Calculated formation energy, elastic constant C11, effective electron mass and band gap in crystals of space group P3m1

Calculations with PBEsol in ABINIT gave formation energy, elastic constant C11, effective electron mass and band gap for 14 crystals of space group P3m1. The table collects the results.

```
crystal     formation energy (eV/atom)  C11 (GPa)  electron mass (mₑ)  band gap (eV)
ScAlGaN3                       -1.1822     468.91               0.462          1.299
Al3AsP2                        -0.5226     148.32               0.316          1.228
MgZn2TeS2                      -0.8231      97.32               0.148          0.426
YGaN2                          -0.9414     186.97               0.142          0.957
YScN2                          -1.7961     194.00               0.691          1.246
Zn3CdSeS3                      -0.7155     106.55               0.136          1.298
YAlN2                          -1.3479     200.97               0.248          1.755
YScInN3                        -1.2479     352.66               0.459          1.121
Zn3HgSe2S2                     -0.5756     100.05               0.083          0.694
Zn3HgSeS3                      -0.5988     102.87               0.103          0.780
GaBSbP                         -0.0202     191.88               0.319          0.569
Al3As2P                        -0.4773     140.77               0.317          1.261
ZnBeTeSe                       -0.5200     111.33               0.147          1.317
MgZnSe2                        -0.9223      81.96               0.128          1.574
```

The elastic constant C11 is highest for ScAlGaN3 (468.91 GPa). It is lowest for MgZnSe2 (81.96 GPa). Where the elastic constant C11 is higher, the effective electron mass is usually larger too. Compare Zn3CdSeS3 with MgZn2TeS2. The elastic constant C11 of Zn3CdSeS3 is higher: 106.55 GPa against 97.32 GPa. The effective electron mass of Zn3CdSeS3 is smaller: 0.136 mₑ against 0.148 mₑ. For YScN2 the elastic constant C11 is 194.00 GPa, close to the 191.88 GPa of GaBSbP. The effective electron mass of YScN2, 0.691 mₑ, differs clearly from the 0.319 mₑ of GaBSbP. In the table, 3 crystals contain scandium. Their mean elastic constant C11 is 338.52 GPa, against 133.54 GPa for the rest.

The band gaps here come from PBEsol. Such values are usually smaller than measured ones.